Work function and density of states near the Fermi level of films that contain silicon

This table covers 6 films that contain silicon. Their work function and density of states near the Fermi level were calculated with HSE06 using the unnamed code. The geometries used here come from an earlier relaxation with r2SCAN.

```
crystal	crystal structure	film	work function (eV)	DOS within 0.2 eV of the Fermi level (states/eV per atom)
BaPtSi3(100)	I4mm	11.0 Å	3.6	0.36
ThAu2Si2(100)	I4/mmm	4.3 Å	4.1	0.30
ThOsSi3(100)	I4mm	10.5 Å	4.2	0.29
TiSi(110)	Pnma	4.7 Å	4.5	0.52
NiSi2(311)	fluorite	4.9 Å	4.8	0.30
PtSi(110)	Pnma	6.1 Å	5.0	0.30
```

TiSi(110) shows the highest density of states near the Fermi level in the table (0.52 states/eV per atom), while ThOsSi3(100) shows the lowest (0.29 states/eV per atom). No clear relation between work function and density of states near the Fermi level appears in this table.